## Crystals of space group Cmcm that contain boron, computed maximum zone-centre phonon frequency without LO shift, minimum optical phonon frequency and mean nearest-neighbour distance

Calculations with PET-OMat-S in UPET were carried out for 8 crystals of space group Cmcm that contain boron. The table gives the resulting maximum zone-centre phonon frequency without LO shift, minimum optical phonon frequency and mean nearest-neighbour distance.

\begin{tabular}{lrrr}
\hline
crystal & max. phonon at Γ, no LO shift (cm⁻¹) & min. optical phonon at Γ (cm⁻¹) & mean nearest-neighbour distance (Å) \\
\hline
CoNi2B3 & 754.6 & 134.0 & 1.9458 \\
Mo3B & 559.6 & 136.7 & 2.3286 \\
CrB & 822.6 & 280.4 & 1.9654 \\
VB & 777.3 & 285.6 & 2.0151 \\
CoB & 679.0 & 184.5 & 1.9512 \\
Fe3B & 586.5 & 168.6 & 2.1018 \\
Fe3NiB2 & 523.5 & 129.7 & 2.1340 \\
MoB & 649.2 & 206.1 & 2.0884 \\
\hline
\end{tabular}

Of the crystals in the table, Mo3B has the largest mean nearest-neighbour distance (2.3286 Å) and CoNi2B3 the smallest (1.9458 Å). There is a general tendency for the maximum zone-centre phonon frequency without LO shift to be lower in crystals whose mean nearest-neighbour distance is larger. The tendency does not hold for CrB and CoNi2B3. Although the mean nearest-neighbour distance of CrB is larger (1.9654 Å, compared with 1.9458 Å), its maximum zone-centre phonon frequency without LO shift of 822.6 cm⁻¹ is higher than the 754.6 cm⁻¹ of CoNi2B3. Likewise, VB does not follow the tendency when set beside CoB. Its mean nearest-neighbour distance is larger (2.0151 Å against 1.9512 Å for CoB), and yet its maximum zone-centre phonon frequency without LO shift (777.3 cm⁻¹) is higher than that of CoB (679.0 cm⁻¹).